Density of states near the Fermi level, Fermi velocity and mean nearest-neighbour distance of crystals of three elements

The table lists the density of states near the Fermi level, Fermi velocity and mean nearest-neighbour distance of 10 crystals of three elements. All values were calculated with rMS-RPBEl in VASP.

```
crystal            DOS within 0.2 eV of the Fermi level (states/eV per atom)  mean Fermi velocity (×10⁵ m/s)  mean nearest-neighbour distance (Å)
CaCuO2 (P4/mmm)                                                         0.18                             6.8                                 2.09
SrCuO2 (P4/mmm)                                                         0.18                             6.9                                 2.15
HfInCu2 (Heusler)                                                       0.32                             7.5                                 2.75
YInCu2 (Heusler)                                                        0.34                             7.0                                 2.86
ScInCu2 (Heusler)                                                       0.36                             6.4                                 2.77
ZrNbN2 (P4/mmm)                                                         0.44                             8.4                                 2.25
TiAlCu2 (P4/mmm)                                                        0.48                             5.7                                 2.58
TiAlAg2 (P4/mmm)                                                        0.54                             5.4                                 2.76
TiAlPt2 (P4/mmm)                                                        0.63                             3.9                                 2.68
FeNiPt2 (P4/mmm)                                                        0.66                             4.1                                 2.64
```

The mean density of states near the Fermi level was 0.31 states/eV per atom for the 6 crystals that contain copper and 0.57 states/eV per atom for the rest. A higher density of states near the Fermi level tended to go with a lower Fermi velocity in this table. An example that did not follow was ZrNbN2 against CaCuO2. The density of states near the Fermi level was 0.44 states/eV per atom for ZrNbN2 and 0.18 states/eV per atom for CaCuO2, yet the Fermi velocity of ZrNbN2 (8.4 ×10⁵ m/s) was higher than that of CaCuO2 (6.8 ×10⁵ m/s).